We calculate the bulk modulus and longitudinal speed of sound of 12 crystals that contain aluminium with PET-MAD-S 1.6 in UPET and collect the values in the table below. The formula alone fixes the mean atomic mass, so it is not a calculated result.

```
crystal,structure,mean atomic mass (u),bulk modulus (GPa),longitudinal speed of sound (km/s)
LaAlInN3,P3m1,54,162.21,5.727
AlIrMo6,P-4m2,99,197.21,5.613
ScAl2GaN4,P3m1,28,180.77,8.437
AlGa3BiSb3,Pmm2,101,47.14,3.848
Al2GaAuSb4,Cm,101,53.55,3.638
Al2Ga2InSb5,R3m,92,47.71,4.030
Y2AlGe2Sn,C2/m,78,73.15,4.640
AlCu2Pt,P-3m1,87,150.22,4.707
Y3Al2InN6,P3m1,43,136.18,6.447
Cs2NaAlCl6,Fm-3m,53,23.27,3.644
AlGa3P4,P-43m,45,78.73,6.253
Al2GaIn3As3N3,Cm,61,90.68,5.244
```

Crystals with a higher longitudinal speed of sound mostly have a higher bulk modulus as well. Y3Al2InN6 and AlIrMo6 go against this tendency: Y3Al2InN6 has the higher longitudinal speed of sound (6.447 km/s against 5.613 km/s), yet its bulk modulus is lower (136.18 GPa against 197.21 GPa). AlGa3P4 and AlCu2Pt form one more exception. AlGa3P4 has the higher longitudinal speed of sound, 6.253 km/s against 4.707 km/s, but the bulk modulus of AlGa3P4, at 78.73 GPa, is lower than the 150.22 GPa we find for AlCu2Pt. Of all entries, ScAl2GaN4 reaches the highest longitudinal speed of sound (8.437 km/s), while Al2GaAuSb4 stays at the lowest (3.638 km/s). The longitudinal speed of sound barely separates Y2AlGe2Sn (4.640 km/s) from AlCu2Pt (4.707 km/s), while the bulk modulus does: 73.15 GPa against 150.22 GPa. The 4 crystals that contain nitrogen have a mean longitudinal speed of sound of 6.464 km/s, the others one of 4.547 km/s.